**Calculated band gap, ionisation energy and electron affinity of films with (110) faces**

This table covers 6 films with (110) faces. For each one it gives the band gap, ionisation energy and electron affinity. We calculated these with WC, using GPAW. Before these calculations, the structures had been relaxed with a different method, HSE06.

| crystal | crystal structure | film | band gap (eV) | ionisation energy (eV) | electron affinity (eV) |
|---|---|---|---|---|---|
| Ga2GeTe(110) | I-42d | 8.4 Å | 0.668 | 4.6 | 3.9 |
| GaAlAs2(110) | I-42d | 18.0 Å | 0.869 | 5.1 | 4.2 |
| SiN2(110) | Pa-3 | 7.9 Å | 0.572 | 5.4 | 4.8 |
| ZnBeTe2(110) | I-42d | 6.2 Å | 1.817 | 5.4 | 3.6 |
| AlInP2(110) | I-42d | 8.0 Å | 1.493 | 5.5 | 4.0 |
| SrGeF6(110) | Fm-3m | 8.9 Å | 4.347 | 7.4 | 3.1 |

In the table, the band gap ranges from 0.572 eV for SiN2(110) to 4.347 eV for SrGeF6(110). So SrGeF6(110) has the largest band gap and SiN2(110) the smallest band gap. In most cases, a larger electron affinity goes with a smaller band gap. There may be exceptions. GaAlAs2(110) and Ga2GeTe(110) go against this trend. The electron affinity of GaAlAs2(110) is larger (4.2 eV against 3.9 eV). But its band gap is larger (0.869 eV against 0.668 eV).